**Computed substitution energy and change in volume per atom across calcium-doped crystals**

For 7 calcium-doped crystals, the substitution energy and change in volume per atom were calculated with PET-OMat-S, using UPET, and the results are collected in the table.

```
crystal  crystal structure                      defect  substitution energy (eV)  change in volume (%)
NaNO3                 R-3c  Ca-doped, cell of 40 atoms                     −1.95                 −0.01
Sr6TaO8              Fm-3m  Ca-doped, cell of 30 atoms                     −0.20                 −1.52
BaTiO3                P4mm  Ca-doped, cell of 40 atoms                      0.02                 −0.50
BaZrO3    cubic perovskite  Ca-doped, cell of 40 atoms                      0.56                 −0.87
ZrN              rock salt  Ca-doped, cell of 54 atoms                      0.92                  0.49
WSi2                I4/mmm  Ca-doped, cell of 27 atoms                      3.53                  3.15
YNbO4                 P2/c  Ca-doped, cell of 24 atoms                      3.64                  1.45
```

The change in volume per atom spans from −1.52 % for Ca-doped Sr6TaO8 to 3.15 % for Ca-doped WSi2. As a rule, where the change in volume per atom is larger, the substitution energy is higher too. Ca-doped NaNO3 and Ca-doped BaZrO3 go against this tendency: Ca-doped NaNO3 has the larger change in volume per atom (−0.01 % against −0.87 %), yet its substitution energy is lower, −1.95 eV against 0.56 eV.